## Calculated values of lattice parameter a, density and maximum zone-centre phonon frequency without LO shift across crystals with the rock-salt structure that contain carbon

The table below lists the lattice parameter a, density and maximum zone-centre phonon frequency without LO shift of 10 crystals with the rock-salt structure that contain carbon, calculated with SevenNet-l3i5 in SevenNet 0.13.0. Note on the mean atomic mass: it follows from the composition and is not an output of the calculations.

```
crystal,a (Å),mean atomic mass (u),density (g/cm³),"max. phonon at Γ, no LO shift (cm⁻¹)"
SiC,4.05,20.05,4.0,249
ScC,4.68,28.48,3.7,448
TiC,4.34,29.94,4.9,553
ZrC,4.72,51.62,6.5,295
NbC,4.51,52.46,7.6,457
SnC,4.79,65.36,7.9,327
CeC,5.19,76.07,7.2,292
HfC,4.65,95.25,12.6,314
TaC,4.48,96.48,14.2,495
WC,4.39,97.93,15.4,148
```

The density and the mean atomic mass broadly move together: crystals with a higher density mostly show a higher mean atomic mass. The tendency does not hold for SiC and ScC. The density is 4.0 g/cm³ for SiC and 3.7 g/cm³ for ScC, while the mean atomic mass is 20.05 u and 28.48 u respectively, so the mean atomic mass of SiC is lower. Although the atoms of ScC are heavier than those of SiC, ScC has the lower density, because its volume per atom of 12.8 Å³ exceeds the 8.3 Å³ of SiC.